## Calculated maximum gap near the Fermi level, change in volume per atom and distance to the site's neighbours for point defects in crystals that contain cadmium

Listed are 11 point defects in crystals that contain cadmium with their maximum gap near the Fermi level, change in volume per atom and distance to the site's neighbours, as calculated in VASP with r2SCAN.

| crystal | crystal structure | defect | max. gap near the Fermi level (eV) | change in volume (%) | mean distance to neighbours (Å) |
|---|---|---|---|---|---|
| CdSb2O6 | P-31m | As-doped, cell of 27 atoms | 2.36 | -2.3 | 1.854 |
| Zn3Cd2Se4S | R3m | In-doped, cell of 40 atoms | 1.04 | 1.0 | 2.608 |
| CdS | zinc blende | Mo-doped, cell of 32 atoms | 1.79 | -1.0 | 2.356 |
| CsCdBr3 | P6_3/mmc | In-doped, cell of 30 atoms | 2.01 | 1.2 | 2.897 |
| ZnCdTeSe | Pmm2 | 25% In | 0.47 | 2.1 | 2.813 |
| MgCdS2 | P3m1 | Se-doped, cell of 36 atoms | 2.47 | 0.8 | 2.583 |
| Zn2Cd2SeS3 | Pm | 8.33% Sb | 1.10 | 2.1 | 2.646 |
| Cd4Se3S | P-43m | Al-doped, cell of 32 atoms | 1.14 | -0.4 | 2.395 |
| Cd3TeSe2 | P6_3mc | Ag-doped, cell of 36 atoms | 0.59 | -0.7 | 2.659 |
| MgZnCdO3 | Cm | 16.7% Ag | 0.63 | -0.5 | 2.188 |
| Cd5Se2S3 | I-4m2 | 10% Ag | 1.07 | -1.0 | 2.566 |

The largest distance to the site's neighbours was found for In-doped CsCdBr3, at 2.897 Å. The smallest distance to the site's neighbours was that of As-doped CdSb2O6, at 1.854 Å. Where the change in volume per atom was larger, the distance to the site's neighbours was mostly larger too. Se-doped MgCdS2 and Ag-doped Cd3TeSe2 did not fit the tendency. Se-doped MgCdS2 had the larger change in volume per atom, 0.8 % against -0.7 %, and still the smaller distance to the site's neighbours, 2.583 Å against 2.659 Å.